### Elastic constant C12, volume per atom, elastic constant C44 and elastic constant C13 of elemental crystals

Here we look at 8 elemental crystals. For each one, the elastic constant C12, volume per atom, elastic constant C44 and elastic constant C13 were computed with PBE, using Quantum ESPRESSO, and the results are collected in the table.

```json
[
  {"crystal": "Be", "structure": "hcp", "C12 (GPa)": 31.99, "volume per atom (Å³)": 7.9, "C44 (GPa)": 164.86, "C13 (GPa)": 13},
  {"crystal": "Co", "structure": "hcp", "C12 (GPa)": 167.85, "volume per atom (Å³)": 10.9, "C44 (GPa)": 96.42, "C13 (GPa)": 116},
  {"crystal": "Ca", "structure": "I4/mmm", "C12 (GPa)": 20.52, "volume per atom (Å³)": 42.1, "C44 (GPa)": 13.53, "C13 (GPa)": 15},
  {"crystal": "Au", "structure": "I4/mmm", "C12 (GPa)": 121.68, "volume per atom (Å³)": 17.9, "C44 (GPa)": 30.81, "C13 (GPa)": 136},
  {"crystal": "Al", "structure": "hcp", "C12 (GPa)": 58.89, "volume per atom (Å³)": 16.7, "C44 (GPa)": 11.24, "C13 (GPa)": 54},
  {"crystal": "Bi", "structure": "R-3m", "C12 (GPa)": 24.75, "volume per atom (Å³)": 36.8, "C44 (GPa)": 6.70, "C13 (GPa)": 19},
  {"crystal": "Ti", "structure": "hcp", "C12 (GPa)": 85.73, "volume per atom (Å³)": 17.4, "C44 (GPa)": 43.30, "C13 (GPa)": 77},
  {"crystal": "Mg", "structure": "hcp", "C12 (GPa)": 26.50, "volume per atom (Å³)": 22.9, "C44 (GPa)": 17.73, "C13 (GPa)": 20}
]
```

Sort the rows by volume per atom and the elastic constant C44 mostly drops as you go, so a larger volume per atom usually means a lower elastic constant C44. The trend breaks for Au and Al: Au has a larger volume per atom (17.9 Å³, against 16.7 Å³ for Al), but the elastic constant C44 of Au is higher, at 30.81 GPa against 11.24 GPa. The highest elastic constant C44 belongs to Be (164.86 GPa), the lowest to Bi (6.70 GPa).